The following table contains the mean nearest-neighbour distance and density of 18 crystals of space group Pmn2_1 that contain germanium. None of the values are measured. They were obtained from calculations with PBEsol in VASP. The mean atomic mass needs no calculation, since it is determined by the formula of each crystal.

```json
[
  {"crystal": "Pt4Si3Ge", "mean atomic mass (u)": 117.2, "mean nearest-neighbour distance (Å)": 2.4242, "density (g/cm³)": 12.780},
  {"crystal": "AgIrGe2", "mean atomic mass (u)": 111.3, "mean nearest-neighbour distance (Å)": 2.4798, "density (g/cm³)": 11.224},
  {"crystal": "AuRhGe2", "mean atomic mass (u)": 111.3, "mean nearest-neighbour distance (Å)": 2.4870, "density (g/cm³)": 11.294},
  {"crystal": "IrRuGe2", "mean atomic mass (u)": 109.6, "mean nearest-neighbour distance (Å)": 2.4802, "density (g/cm³)": 12.369},
  {"crystal": "ZrPtGe2", "mean atomic mass (u)": 107.9, "mean nearest-neighbour distance (Å)": 2.5856, "density (g/cm³)": 10.316},
  {"crystal": "InPd2Ge", "mean atomic mass (u)": 100.1, "mean nearest-neighbour distance (Å)": 2.5686, "density (g/cm³)": 9.677},
  {"crystal": "NiPtGe2", "mean atomic mass (u)": 99.8, "mean nearest-neighbour distance (Å)": 2.4180, "density (g/cm³)": 11.219},
  {"crystal": "CoPtSiGe", "mean atomic mass (u)": 88.7, "mean nearest-neighbour distance (Å)": 2.3445, "density (g/cm³)": 10.649},
  {"crystal": "NiPtSiGe", "mean atomic mass (u)": 88.6, "mean nearest-neighbour distance (Å)": 2.3668, "density (g/cm³)": 10.427},
  {"crystal": "NiPdGe", "mean atomic mass (u)": 79.2, "mean nearest-neighbour distance (Å)": 2.4371, "density (g/cm³)": 9.947},
  {"crystal": "CoAgGe2", "mean atomic mass (u)": 78.0, "mean nearest-neighbour distance (Å)": 2.4159, "density (g/cm³)": 8.155},
  {"crystal": "CoNiGe2", "mean atomic mass (u)": 65.7, "mean nearest-neighbour distance (Å)": 2.3117, "density (g/cm³)": 8.467},
  {"crystal": "ZrNiSiGe", "mean atomic mass (u)": 62.7, "mean nearest-neighbour distance (Å)": 2.4463, "density (g/cm³)": 7.004},
  {"crystal": "SiGe3", "mean atomic mass (u)": 61.5, "mean nearest-neighbour distance (Å)": 2.3975, "density (g/cm³)": 4.654},
  {"crystal": "Si6GeSn4C", "mean atomic mass (u)": 60.7, "mean nearest-neighbour distance (Å)": 2.3374, "density (g/cm³)": 4.482},
  {"crystal": "K3AuSi3Ge", "mean atomic mass (u)": 58.9, "mean nearest-neighbour distance (Å)": 2.7530, "density (g/cm³)": 3.396},
  {"crystal": "Ni2SiGe", "mean atomic mass (u)": 54.5, "mean nearest-neighbour distance (Å)": 2.2949, "density (g/cm³)": 7.264},
  {"crystal": "ZnCu2GeS4", "mean atomic mass (u)": 49.2, "mean nearest-neighbour distance (Å)": 2.2591, "density (g/cm³)": 4.488}
]
```

Crystals with a higher density tend to have a higher mean atomic mass as well, although the relation is not strict. The comparison of NiPtSiGe with InPd2Ge runs against this pattern. Although NiPtSiGe has a higher density (10.427 g/cm³ versus 9.677 g/cm³), its mean atomic mass of 88.6 u is lower than that of InPd2Ge (100.1 u).

The atoms of InPd2Ge occupy more room than those of NiPtSiGe, at 17.17 Å³ against 14.11 Å³ per atom. This is why InPd2Ge is less dense even though its atoms are heavier. NiPtGe2 and ZrPtGe2 also do not follow the tendency. Of the two, NiPtGe2 has the higher density, 11.219 g/cm³ against 10.316 g/cm³. Its mean atomic mass, however, is lower, at 99.8 u against 107.9 u for ZrPtGe2. Despite its heavier atoms, ZrPtGe2 has the lower density. Each atom of ZrPtGe2 takes up 17.37 Å³, while each atom of NiPtGe2 takes up 14.77 Å³, and this difference accounts for the result.